**Results for crystals that contain selenium: minimum optical phonon frequency, Young's modulus and bulk modulus**

We calculate the minimum optical phonon frequency, Young's modulus and bulk modulus of 10 crystals that contain selenium with PET-OMat-S+D3(BJ), using UPET, and collect the results in the table below.

<table>
<tr><th>crystal</th><th>min. optical phonon at Γ (cm⁻¹)</th><th>Young's modulus (GPa)</th><th>bulk modulus (GPa)</th></tr>
<tr><td>In6Te3Se2S (Cm)</td><td>28.52</td><td>31.79</td><td>26.5</td></tr>
<tr><td>GaIn5Se5S (Cm)</td><td>41.28</td><td>40.56</td><td>28.5</td></tr>
<tr><td>BiSbTe2Se (Pm)</td><td>41.58</td><td>42.96</td><td>33.9</td></tr>
<tr><td>SnSe2 (CdI2 type)</td><td>118.55</td><td>44.87</td><td>35.5</td></tr>
<tr><td>Sb4Te5Se (R-3m)</td><td>22.39</td><td>49.29</td><td>35.6</td></tr>
<tr><td>Sn3Se2S4 (P-1)</td><td>66.83</td><td>52.36</td><td>37.4</td></tr>
<tr><td>TiSn3SeS7 (Cm)</td><td>58.56</td><td>55.57</td><td>38.2</td></tr>
<tr><td>Zn4Te3Se (P-43m)</td><td>44.17</td><td>55.77</td><td>50.5</td></tr>
<tr><td>Mo4Te3SeS4 (Pm)</td><td>19.00</td><td>74.12</td><td>50.6</td></tr>
<tr><td>Mo2TeSe2S (Pm)</td><td>26.94</td><td>87.59</td><td>57.3</td></tr>
</table>

Mo2TeSe2S has the highest Young's modulus in the table (87.59 GPa), and In6Te3Se2S has the lowest Young's modulus (31.79 GPa). The order by bulk modulus and the order by Young's modulus coincide for every crystal in the table.